**Table of maximum zone-centre phonon frequencies without LO shift for crystals that contain indium**

Using PET-OMat-S as implemented in UPET, the maximum zone-centre phonon frequencies without LO shift were computed for 15 crystals that contain indium. The table summarizes these values. The mean atomic mass is derived from the composition given by the formula, not from any calculation.

```
crystal,"max. phonon at Γ, no LO shift (cm⁻¹)",mean atomic mass (u)
YAlInN3 (I4mm),716,45.45
Sc4AlInRu2 (Pmmm),320,65.47
BaIn2Si2 (P4mm),266,84.63
Sc4InBAs6 (P3m1),534,62.92
In2GeTe2S2 (Imm2),266,88.80
InPS3 (Immm),618,48.39
Al2In3Sb3P2 (Imm2),344,82.57
AlGa2In3P6 (P3m1),426,58.06
ZrInNiAu (P4mm),203,115.43
GaIn3Sb4 (P-43m),179,112.65
AlIn3Sb3As (Pm),275,101.46
InTlAsBr (Fmmm),205,118.51
In2PtBi2 (C2/c),128,168.54
InBN2 (R-3m),623,38.41
Li4In2CoPd (R3m),384,52.84
```

In general, the mean atomic mass is lower where the maximum zone-centre phonon frequency without LO shift is higher, with some exceptions. A case that does not fit is that of Sc4InBAs6 and Li4In2CoPd. The maximum zone-centre phonon frequency without LO shift is 534 cm⁻¹ for Sc4InBAs6 and 384 cm⁻¹ for Li4In2CoPd, and the mean atomic mass is 62.92 u and 52.84 u, so the crystal with the higher maximum zone-centre phonon frequency without LO shift here has the higher mean atomic mass. InTlAsBr also departs from the tendency. Its maximum zone-centre phonon frequency without LO shift of 205 cm⁻¹ is higher than the 179 cm⁻¹ of GaIn3Sb4, yet its mean atomic mass, 118.51 u, is higher than that of GaIn3Sb4, which is 112.65 u. The maximum zone-centre phonon frequency without LO shift ranges from 128 cm⁻¹ for In2PtBi2 to 716 cm⁻¹ for YAlInN3.